We calculated the effective electron mass, lattice parameter a and minimum direct gap of 6 crystals with the cubic perovskite structure that contain oxygen with vdW-DF, running the calculations in SIESTA. The table gathers the results.

<table>
<tr><th>crystal</th><th>electron mass (mₑ)</th><th>a (Å)</th><th>minimum direct gap (eV)</th></tr>
<tr><td>CaHfO3</td><td>0.537</td><td>4.137</td><td>4.064</td></tr>
<tr><td>CaSnO3</td><td>0.152</td><td>4.130</td><td>1.477</td></tr>
<tr><td>SrTiO3</td><td>0.612</td><td>3.977</td><td>2.193</td></tr>
<tr><td>CaTiO3</td><td>0.589</td><td>3.919</td><td>2.344</td></tr>
<tr><td>LaAlO3</td><td>0.741</td><td>3.851</td><td>3.786</td></tr>
<tr><td>ScAlO3</td><td>0.673</td><td>3.678</td><td>2.214</td></tr>
</table>

- Of all the crystals listed, LaAlO3 has the largest effective electron mass and CaSnO3 the smallest effective electron mass, with 0.741 mₑ and 0.152 mₑ.
- In this table, effective electron mass and lattice parameter a tend to pull against each other, with a larger effective electron mass in most cases pairing with a smaller lattice parameter a.
- The trend breaks for CaHfO3 and CaSnO3: CaHfO3 has a larger effective electron mass (0.537 mₑ, against 0.152 mₑ for CaSnO3), but the lattice parameter a of CaHfO3 is larger, at 4.137 Å against 4.130 Å.
- A mean effective electron mass of 0.426 mₑ for the 3 crystals that contain calcium stands against 0.675 mₑ for all the others.